**Summary of formation energy and volume per atom for crystals that contain rubidium**

For 8 crystals that contain rubidium, the formation energy and volume per atom were calculated with SevenNet-0 in SevenNet. The results are given in the following table. The mean atomic mass is not a calculated result. It follows directly from the chemical formula.

| crystal | structure | formation energy (eV/atom) | volume per atom (Å³) | mean atomic mass (u) |
|---|---|---|---|---|
| Rb2MoAsP | Immm | -0.0480 | 27.0 | 75 |
| CsRbGe2Br6 | P4/mmm | -1.2089 | 34.4 | 84 |
| CsRbSn2Br6 | P4/mmm | -1.3260 | 40.6 | 94 |
| CsRbPb2Br6 | P4/mmm | -1.3942 | 43.1 | 111 |
| Rb2PtF6 | P-3m1 | -2.1205 | 17.8 | 53 |
| Rb2CdHgF6 | Fm-3m | -2.1947 | 19.1 | 60 |
| Rb4BrClF2 | P4/m | -2.2012 | 30.6 | 62 |
| Rb2Zr2O5 | P4/mmm | -2.6654 | 17.4 | 48 |

The formation energy ranges from -2.6654 eV/atom for Rb2Zr2O5 to -0.0480 eV/atom for Rb2MoAsP. As a rule, though not without exceptions, the crystals with the higher formation energy are also those with the higher mean atomic mass. This does not hold for Rb2MoAsP and CsRbPb2Br6. The formation energy is -0.0480 eV/atom for Rb2MoAsP and -1.3942 eV/atom for CsRbPb2Br6, whereas the mean atomic mass is 75 u for Rb2MoAsP and 111 u for CsRbPb2Br6, so that the mean atomic mass of Rb2MoAsP is lower. The 3 crystals that contain fluorine have a mean formation energy of -2.1721 eV/atom, compared with -1.3285 eV/atom for the remaining crystals. Going down the group for the one changing element, the formation energy decreases consistently: CsRbGe2Br6 -1.2089 eV/atom, CsRbSn2Br6 -1.3260 eV/atom, CsRbPb2Br6 -1.3942 eV/atom. The calculations say nothing about whether these crystals can be made, and some of them have so far existed only on paper.